Calculated maximum atomic spin moment and volume per atom for a set of crystals that contain manganese

Calculations with AM05 in SIESTA 5.4.2 provided the maximum atomic spin moment and volume per atom of the 15 crystals that contain manganese collected in the following table.

| crystal | max. spin moment of an atom (μB) | volume per atom (Å³) |
|---|---|---|
| Mn3GaN (Pm-3m) | 0.970 | 10.4 |
| SrMnNO2 (P4/mmm) | 1.908 | 11.0 |
| Mn2P2O7 (C2/m) | 4.590 | 11.4 |
| V2Mn2O7 (C2/m) | 4.211 | 12.1 |
| Sr2ZrMnO6 (P4/mmm) | 2.655 | 12.7 |
| V2MnCdO7 (C2) | 4.229 | 13.0 |
| MnS2 (Pa-3) | 1.069 | 13.5 |
| MnCrP8 (C2) | 0.793 | 14.6 |
| RbMnF3 (cubic perovskite) | 4.502 | 15.2 |
| MnAu (CsCl type) | 3.737 | 15.5 |
| MgMn (CsCl type) | 3.360 | 16.3 |
| MnZnS2 (Cm) | 4.089 | 19.9 |
| CaMnSeS (R3m) | 4.420 | 20.7 |
| MnTe (NiAs type) | 3.884 | 21.9 |
| MnCdS2 (Cm) | 4.197 | 22.6 |

No evident connection between the volume per atom and the maximum atomic spin moment can be discerned in these data.